# Results for crystals of space group P4/mmm: elastic constant C33, bulk modulus and transverse speed of sound

The following values of elastic constant C33, bulk modulus and transverse speed of sound were obtained from PET-OMAD-S calculations in UPET for 16 crystals of space group P4/mmm.

```
crystal    C33 (GPa)  bulk modulus (GPa)  transverse speed of sound (km/s)
Sc2AlInN4      304.2                 194                               4.9
Ti2CuAg        171.8                 121                               2.2
ZrTaAl2        193.8                 132                               2.9
LuYMg6          41.5                  41                               2.2
Mg3ZnO4        290.9                 172                               5.1
NbIr           401.4                 253                               2.5
Ta2PtW         310.5                 249                               2.0
Ti5Ru4W        360.0                 201                               3.0
Hf2SN          450.6                 188                               2.7
SrMgSe2        116.8                  53                               2.7
Ca2CdCuS4      147.6                  70                               2.9
LiBi            53.0                  38                               1.4
CdPbSe2        121.0                  56                               1.8
NbAlRu2        396.9                 222                               3.5
CsHgIBr2        50.1                  25                               1.4
Sc2GaAg        110.9                  84                               2.4
```

The highest bulk modulus in the table belongs to NbIr, at 253 GPa, and the lowest to CsHgIBr2, at 25 GPa. On the whole, a higher bulk modulus goes together with a higher elastic constant C33 in this table. One exception concerns Ta2PtW and Hf2SN. The bulk modulus is higher for Ta2PtW (249 GPa) than for Hf2SN (188 GPa), while the elastic constant C33 of Ta2PtW, at 310.5 GPa, is lower than that of Hf2SN, at 450.6 GPa. The tendency is also not followed by Sc2GaAg relative to CdPbSe2. At 84 GPa, the bulk modulus of Sc2GaAg is higher than that of CdPbSe2 (56 GPa), whereas the elastic constant C33 of Sc2GaAg, at 110.9 GPa, is lower than that of CdPbSe2, at 121.0 GPa.